### A table of density of states near the Fermi level, substitution energy and distance to the site's neighbours for iron-doped crystals

All the values in the table below come from calculations, not measurements: PBEsol in VASP was used to work out the density of states near the Fermi level, substitution energy and distance to the site's neighbours of 10 iron-doped crystals.

| crystal | crystal structure | defect | DOS within 0.4 eV of the Fermi level (states/eV per atom) | substitution energy (eV) | mean distance to neighbours (Å) |
|---|---|---|---|---|---|
| Zr2Rh | I4/mcm | Fe-doped, cell of 24 atoms | 1.248 | 1.247 | 2.721 |
| PtIrMo6 | Pm-3 | Fe-doped, cell of 32 atoms | 1.005 | 0.509 | 2.720 |
| Ir | fcc | Fe-doped, cell of 27 atoms | 0.895 | −0.258 | 2.682 |
| MgAuPd6 | P4/mmm | Fe-doped, cell of 32 atoms | 0.872 | 0.154 | 2.747 |
| CrAlCo2 | Heusler | Fe-doped, cell of 32 atoms | 0.841 | −0.395 | 2.442 |
| W | bcc | Fe-doped, cell of 32 atoms | 0.495 | 0.776 | 2.709 |
| TiVCN | R3m | Fe-doped, cell of 28 atoms | 0.482 | 3.833 | 2.114 |
| MoSiC2 | P3m1 | Fe-doped, cell of 32 atoms | 0.394 | 0.353 | 1.890 |
| MgAl2Cu | Cmcm | Fe-doped, cell of 32 atoms | 0.362 | 0.345 | 2.517 |
| CoNiSi4 | Pmmn | Fe-doped, cell of 24 atoms | 0.241 | 0.348 | 2.292 |

The distance to the site's neighbours ranges from 1.890 Å for Fe-doped MoSiC2 up to 2.747 Å for Fe-doped MgAuPd6. As a rule, crystals with a higher density of states near the Fermi level also have a larger distance to the site's neighbours, though there are exceptions. Compare Fe-doped PtIrMo6 with Fe-doped MgAuPd6. Although Fe-doped PtIrMo6 has the higher density of states near the Fermi level of the two (1.005 states/eV per atom and 0.872 states/eV per atom), its distance to the site's neighbours of 2.720 Å is smaller than the 2.747 Å of Fe-doped MgAuPd6.